## Calculated volume per atom, Poisson's ratio, bulk modulus and longitudinal speed of sound of crystals of space group I4_1md

Here we turn to 17 crystals of space group I4_1md, whose volume per atom, Poisson's ratio, bulk modulus and longitudinal speed of sound were calculated with MACE-MPA-0. All calculations were made in MACE, and the table below sets out the results.

```
crystal  volume per atom (Å³)  Poisson's ratio  bulk modulus (GPa)  longitudinal speed of sound (km/s)
Ba2O3                   19.55            0.367               57.25                                 3.8
NbS                     15.52            0.359              281.63                                 7.7
IrWO4                   11.65            0.356              233.12                                 5.6
LaTiSi                  23.95            0.355               72.29                                 4.6
IrRuO4                  11.02            0.351              248.51                                 6.3
IrSnO4                  11.94            0.329              191.43                                 5.8
TiMoN                   12.15            0.325              234.85                                 7.1
VGeS4                   18.86            0.325               66.13                                 5.2
TaS                     15.21            0.307              264.43                                 6.0
Ba2Te3                  40.31            0.307               27.50                                 2.8
HfVO4                   11.60            0.305              198.08                                 6.7
HfGeO4                  11.22            0.286              185.45                                 6.3
VSiO4                    9.13            0.278              247.77                                 9.8
NbAs                    17.46            0.270              176.62                                 6.2
VS                      12.99            0.266              161.55                                 7.3
TiSiO4                   9.31            0.258              244.23                                10.2
W2Si3Ge                 13.92            0.228              269.82                                 7.0
```

- A larger volume per atom mostly goes together with a lower longitudinal speed of sound in this table, although some crystals depart from this.
- The tendency does not hold for NbS and IrWO4. Here the crystal with the larger volume per atom, NbS (15.52 Å³ against 11.65 Å³), has the higher longitudinal speed of sound: 7.7 km/s against 5.6 km/s.
- The series VS 12.99 Å³, NbS 15.52 Å³, TaS 15.21 Å³ differs in one element only, which descends through one group of the periodic table. Along it the volume per atom does not move steadily up or down.
- Of all the crystals in the table, Ba2Te3 has the largest volume per atom, 40.31 Å³, and VSiO4 the smallest, 9.13 Å³.